For 6 crystals of space group Imm2, minimum direct gap and effective hole mass were calculated with PBEsol+D3(BJ) in GPAW and are given in the table. Relaxation of the structures had been done with r2SCAN, ahead of the calculations listed here. Mean atomic masses were taken from the formulas and were not a result of the calculations.

| crystal | minimum direct gap (eV) | mean atomic mass (u) | hole mass (mₑ) |
|---|---|---|---|
| B3AsP2 | 1.72 | 28.2 | 0.275 |
| Al4GaP5 | 1.50 | 33.3 | 0.315 |
| Al2SeS2 | 1.13 | 39.4 | 0.790 |
| Al5SbAs4 | 0.84 | 55.6 | 0.337 |
| B3Sb2As | 1.20 | 58.5 | 0.216 |
| Ga5As3P2 | 0.95 | 63.5 | 0.144 |

A tendency showed between minimum direct gap and mean atomic mass: as one rose, the other mostly fell. Against this tendency, B3Sb2As had a larger minimum direct gap than Al2SeS2 (1.20 eV and 1.13 eV) but a higher mean atomic mass (58.5 u and 39.4 u). The largest minimum direct gap was found for B3AsP2, at 1.72 eV. The smallest minimum direct gap was that of Al5SbAs4, at 0.84 eV. The 3 crystals that contain phosphorus had a mean minimum direct gap of 1.39 eV, the others one of 1.06 eV.